For 14 crystals that contain arsenic, the band gap and shear modulus given below were calculated with rVV10 using the unnamed code.

```json
[
  {"crystal": "B6AsN5", "structure": "R32", "band gap (eV)": 1.534, "shear modulus (GPa)": 65.85},
  {"crystal": "BAs", "structure": "zinc blende", "band gap (eV)": 1.281, "shear modulus (GPa)": 123.40},
  {"crystal": "BiSb2AsS6", "structure": "Cm", "band gap (eV)": 0.632, "shear modulus (GPa)": 9.60},
  {"crystal": "GaAsP2Se6", "structure": "R3", "band gap (eV)": 0.508, "shear modulus (GPa)": 6.87},
  {"crystal": "As3PS6", "structure": "Pm", "band gap (eV)": 0.454, "shear modulus (GPa)": 12.60},
  {"crystal": "GaAsP2Te6", "structure": "R3", "band gap (eV)": 0.275, "shear modulus (GPa)": 10.70},
  {"crystal": "As2Te2Se", "structure": "R-3m", "band gap (eV)": 0.246, "shear modulus (GPa)": 22.77},
  {"crystal": "PbAs2Te2Se2", "structure": "R-3m", "band gap (eV)": 0.171, "shear modulus (GPa)": 23.93},
  {"crystal": "Ge3As2P", "structure": "C2/m", "band gap (eV)": 0.169, "shear modulus (GPa)": 24.91},
  {"crystal": "AsPTe3", "structure": "P2/m", "band gap (eV)": 0.000, "shear modulus (GPa)": 21.95},
  {"crystal": "MoAsBr", "structure": "P-6m2", "band gap (eV)": 0.000, "shear modulus (GPa)": 17.29},
  {"crystal": "AsP3Te6", "structure": "Cm", "band gap (eV)": 0.000, "shear modulus (GPa)": 14.60},
  {"crystal": "Bi5AsTe3Se3", "structure": "P3m1", "band gap (eV)": 0.000, "shear modulus (GPa)": 21.68},
  {"crystal": "SbAsTe3", "structure": "C2/m", "band gap (eV)": 0.000, "shear modulus (GPa)": 20.72}
]
```

The 7 crystals that contain tellurium have a mean band gap of 0.099 eV, the others one of 0.654 eV. The shear modulus does not follow the band gap in any clear way here. Some of the crystals here exist only on paper. Calculations of this type do not decide whether they can be made.